The band gap, lattice parameter a and maximum zone-centre phonon frequency without LO shift given below for 12 crystals of space group P3m1 that contain sulfur were obtained from PBEsol calculations performed with GPAW.

| crystal | band gap (eV) | a (Å) | max. phonon at Γ, no LO shift (cm⁻¹) |
|---|---|---|---|
| HgPb2Te2S | 0.55 | 4.5433 | 223.0 |
| Cd2PbSeS2 | 1.12 | 4.1685 | 257.6 |
| CdHg2S3 | 0.00 | 4.1530 | 284.8 |
| MgHgS2 | 0.80 | 4.1014 | 328.5 |
| Mn2TeS | 0.00 | 4.0975 | 293.9 |
| CaZnHgS3 | 0.77 | 4.0954 | 336.4 |
| SnPbSeS | 0.00 | 4.0565 | 198.0 |
| CuHgTeS | 0.00 | 4.0273 | 309.4 |
| LiInS2 | 0.59 | 3.9814 | 427.9 |
| CaZn3SeS3 | 1.66 | 3.9429 | 364.3 |
| MgZn2SeS2 | 1.73 | 3.9183 | 357.0 |
| Zn3BeS4 | 2.56 | 3.6937 | 581.4 |

- There is a general tendency for the maximum zone-centre phonon frequency without LO shift to decrease as the lattice parameter a increases.
- A comparison of CdHg2S3 and SnPbSeS runs against this tendency. CdHg2S3 has the larger lattice parameter a of the two (4.1530 Å against 4.0565 Å), while its maximum zone-centre phonon frequency without LO shift (284.8 cm⁻¹) is higher than that of SnPbSeS (198.0 cm⁻¹).
- The lattice parameter a ranges from 3.6937 Å for Zn3BeS4 to 4.5433 Å for HgPb2Te2S.